Crystals of space group I4/mmm: elastic constants C13

The elastic constants C13 listed here for 8 crystals of space group I4/mmm are calculated values. We obtained them with SevenNet-0 in SevenNet. The mean atomic mass is included for reference. It follows from the formula and involves no calculation of the crystal.

| crystal | C13 (GPa) | mean atomic mass (u) |
|---|---|---|
| Ta2CuRh | 180.15 | 132.1 |
| CoNi2Ge6 | 92.83 | 68.0 |
| Y4AlN5 | 102.67 | 45.3 |
| Fe2Ni5Ir | 142.80 | 74.7 |
| Hf4CN2 | 122.53 | 107.7 |
| Sc2SO2 | 53.88 | 30.8 |
| Sr2TiN2F2 | 47.86 | 41.3 |
| HfCu2Si2 | 106.93 | 72.4 |

As a rule, the mean atomic mass is higher where the elastic constant C13 is higher. This is a tendency, not a strict law. Y4AlN5 and CoNi2Ge6 go against this tendency. Y4AlN5 has the higher elastic constant C13 of the two (102.67 GPa against 92.83 GPa), yet its mean atomic mass (45.3 u) is lower than that of CoNi2Ge6 (68.0 u). Ta2CuRh has the highest elastic constant C13 in the table, at 180.15 GPa. The lowest elastic constant C13 belongs to Sr2TiN2F2, at 47.86 GPa.